## Table of volume per atom and density for crystals of four elements

We calculated the volume per atom and density of 9 crystals of four elements with MACE-MPA-0. The calculations were run in MACE, and the results are collected in the table below. The mean atomic mass needs no calculation of this kind, since it is fixed by the formula of each crystal.

| crystal | structure | volume per atom (Å³) | mean atomic mass (u) | density (g/cm³) |
|---|---|---|---|---|
| TiRuWN3 | Pm | 10.120 | 62.5 | 10.2 |
| Al6CoNiRu4 | Cmmm | 13.073 | 57.0 | 7.2 |
| Ti4Ni5SiGe2 | C2 | 13.519 | 54.9 | 6.7 |
| Ba2YCu4O8 | Cmmm | 13.972 | 49.7 | 5.9 |
| VCuSO2 | P4/mmm | 13.978 | 35.7 | 4.2 |
| YAlCo3Si | P6_3/mmc | 14.130 | 53.5 | 6.3 |
| TaPb2BiO6 | Fm-3m | 15.990 | 90.0 | 9.3 |
| K2TaNbO6 | C2 | 16.571 | 44.8 | 4.5 |
| Si4Ge2SnC | P3m1 | 20.468 | 48.5 | 3.9 |

Among these crystals the volume per atom is largest for Si4Ge2SnC and smallest for TiRuWN3, with values of 20.468 Å³ and 10.120 Å³. Broadly, the density moves against the volume per atom: a larger volume per atom mostly goes with a lower density. Compare TaPb2BiO6 with Ba2YCu4O8: the volume per atom of TaPb2BiO6 is larger (15.990 Å³ against 13.972 Å³), while its density is higher (9.3 g/cm³ against 5.9 g/cm³). This runs against the tendency. For TaPb2BiO6, the larger volume per atom would by itself give a lower density than for Ba2YCu4O8. Its atoms, however, are heavier on average (90.0 u against 49.7 u), and this is what makes TaPb2BiO6 the denser of the two.

Calculations of this kind do not show whether all of these crystals can be made. Some of them exist only on paper.